## Crystals of space group R3m: transverse speed of sound, Young's modulus and elastic constant C12

The table holds calculated transverse speed of sound, Young's modulus and elastic constant C12. It covers 14 crystals of space group R3m. The calculations used SevenNet-0 in SevenNet 0.13.0.

| crystal | transverse speed of sound (km/s) | Young's modulus (GPa) | C12 (GPa) |
|---|---|---|---|
| NiSnSb2 | 1.01 | 17.84 | 45 |
| ZnCuSe2 | 1.53 | 35.06 | 53 |
| GaIn6Sb7 | 1.53 | 34.05 | 29 |
| BaTiO2 | 1.79 | 43.61 | 56 |
| SrZrNi2Sb2 | 1.98 | 66.42 | 56 |
| Nb2MnCoSb2 | 1.98 | 91.84 | 130 |
| Zn2Cd2SeS3 | 2.04 | 51.63 | 44 |
| MnZnS2 | 2.38 | 55.79 | 50 |
| Ga2AsP | 2.49 | 74.61 | 47 |
| ZnGeN2 | 3.39 | 173.79 | 116 |
| Sc3GaInN5 | 3.46 | 182.29 | 150 |
| Ga4InN5 | 3.46 | 191.95 | 112 |
| ZnSiN2 | 4.07 | 202.32 | 115 |
| TiSiC2 | 4.40 | 183.46 | 145 |

In most cases a higher elastic constant C12 goes with a higher Young's modulus. This is a tendency, not a law. Compare BaTiO2 and Ga2AsP. The elastic constant C12 of BaTiO2 is higher: 56 GPa against 47 GPa. But its Young's modulus is lower: 43.61 GPa against 74.61 GPa. The tendency also fails for Nb2MnCoSb2 compared with Ga4InN5. Nb2MnCoSb2 has the higher elastic constant C12 (130 GPa against 112 GPa). Its Young's modulus is nevertheless lower (91.84 GPa against 191.95 GPa). Sc3GaInN5 has the highest elastic constant C12 in the table, 150 GPa. GaIn6Sb7 has the lowest elastic constant C12, 29 GPa.